**Computed density and volume per atom of crystals of space group P-6m2**

Calculations with SCAN in VASP gave the density and volume per atom of 9 crystals of space group P-6m2, which are listed in the table. No calculation was needed for the mean atomic mass, which followed from the formula.

| crystal | density (g/cm³) | volume per atom (Å³) | mean atomic mass (u) |
|---|---|---|---|
| Ti2W3N5 | 12.00 | 9.925 | 71.73 |
| TaNbCo6 | 11.30 | 11.526 | 78.43 |
| TiTaC2 | 9.64 | 10.884 | 63.21 |
| InAlN2 | 5.61 | 12.560 | 42.45 |
| InBN2 | 5.50 | 11.593 | 38.41 |
| InAsS2 | 4.64 | 22.695 | 63.47 |
| InPS2 | 4.30 | 20.288 | 52.48 |
| MgCdAsCl | 4.08 | 25.124 | 61.77 |
| SiGe | 3.96 | 21.114 | 50.36 |

The volume per atom was largest for MgCdAsCl and smallest for Ti2W3N5, with values of 25.124 Å³ and 9.925 Å³. A larger volume per atom tended to go with a lower density in this table. An example that did not follow was TaNbCo6 against TiTaC2. The volume per atom was 11.526 Å³ for TaNbCo6 and 10.884 Å³ for TiTaC2, yet the density of TaNbCo6 (11.30 g/cm³) was higher than that of TiTaC2 (9.64 g/cm³). The higher density of TaNbCo6 comes entirely from the mass of its atoms. Its mean atomic mass is 78.43 u, compared with 63.21 u for TiTaC2, and this more than makes up for its larger volume per atom. The volume per atom was about the same for TaNbCo6 (11.526 Å³) and InBN2 (11.593 Å³), while the density was not: 11.30 g/cm³ for TaNbCo6, 5.50 g/cm³ for InBN2.